**Computed values: band gap, mean nearest-neighbour distance, formation energy and density of crystals of space group Fmmm that contain tin**

The table below lists the band gap, mean nearest-neighbour distance, formation energy and density of 8 crystals of space group Fmmm that contain tin, all calculated with PBE in GPAW.

| crystal | band gap (eV) | mean nearest-neighbour distance (Å) | formation energy (eV/atom) | density (g/cm³) |
|---|---|---|---|---|
| CsSnPbF5 | 3.317 | 2.37 | -2.380 | 5.2 |
| AlCuSn | 0.000 | 2.72 | 0.036 | 6.4 |
| GeSn | 0.000 | 2.73 | 0.147 | 6.7 |
| CsSnPbCl5 | 3.121 | 2.85 | -1.387 | 4.1 |
| ZrTi2Cd2Sn2 | 0.000 | 2.87 | -0.171 | 7.5 |
| ZrTi2Sn2Pb2 | 0.000 | 2.96 | 0.008 | 8.6 |
| CsSnPbBr5 | 2.537 | 3.00 | -1.212 | 4.8 |
| CsSnPbI5 | 1.745 | 3.22 | -0.953 | 5.1 |

Consider the series CsSnPbF5 3.317 eV, CsSnPbCl5 3.121 eV, CsSnPbBr5 2.537 eV, CsSnPbI5 1.745 eV. From one crystal to the next, a single element is replaced by the one below it in the same group, and each time the band gap decreases. One trend stands out: when the formation energy is higher, the band gap is in most cases smaller. Splitting the table into two groups helps. Those that contain caesium, 4 crystals in all, average 2.680 eV in band gap, compared with 0.000 eV for the rest.